# Crystals of space group P-62m that contain oxygen compared by maximum atomic spin moment and lattice parameter a

The 7 crystals of space group P-62m that contain oxygen in this table are compared by maximum atomic spin moment and lattice parameter a. The calculations used PBE+U and were run in VASP.

\begin{tabular}{lrr}
\hline
crystal & max. spin moment of an atom (μB) & a (Å) \\
\hline
Ba3Mn3B2O12 & 3.24 & 8.685 \\
Ba3Cr3B2O12 & 2.39 & 8.800 \\
Ba3V3B2O12 & 1.05 & 8.886 \\
Ba3V3C2O12 & 1.68 & 9.028 \\
Ca5Mn4O12 & 4.53 & 9.493 \\
Rb3Ta3Co2O12 & 2.86 & 9.596 \\
K3Nb3Co2O12 & 2.85 & 9.615 \\
\hline
\end{tabular}

In this set of crystals, maximum atomic spin moment and lattice parameter a appear to be unrelated. Of the crystals listed, K3Nb3Co2O12 has the largest lattice parameter a, 9.615 Å, and Ba3Mn3B2O12 has the smallest, 8.685 Å.